Here are 14 crystals that contain iridium together with their Debye temperature and Poisson's ratio. These values are calculated, not measured: the method is PET-OMat-S, and the program is UPET 0.3.1.

```
crystal               elastic Debye temperature (K)  Poisson's ratio
CoIrGe2 (P2_1)                                246.2            0.355
PdIrSi (P-62m)                                273.8            0.392
AlNi2Cu2IrMo2 (Pmmm)                          362.6            0.348
TiIr2WO8 (Cmm2)                               485.4            0.316
TbIrSi2 (Immm)                                344.3            0.286
AuIrS2 (R-3m)                                 238.6            0.359
Co4Ir2WMo (Amm2)                              440.2            0.276
NiCu3Pt2Ir3 (P31m)                            331.9            0.317
PdIrGe2 (P2_1)                                237.7            0.387
Co2Ni4PtIrSi8 (Pm)                            442.5            0.312
ZrNbIr2 (Amm2)                                302.0            0.341
NbPtIrMo5 (Pmm2)                              326.3            0.360
TiAlCoIr (Pmmm)                               396.1            0.313
NiPtIr2Si4 (Pm)                               389.6            0.301
```

Now compare Debye temperature with Poisson's ratio. On the whole, the crystals with a higher Debye temperature are the ones whose Poisson's ratio is lower. A departure from this is found for TiIr2WO8 and TbIrSi2. Although the Debye temperature of TiIr2WO8 is higher (485.4 K versus 344.3 K), its Poisson's ratio is higher (0.316 versus 0.286). The Poisson's ratio ranges from 0.276 for Co4Ir2WMo up to 0.392 for PdIrSi.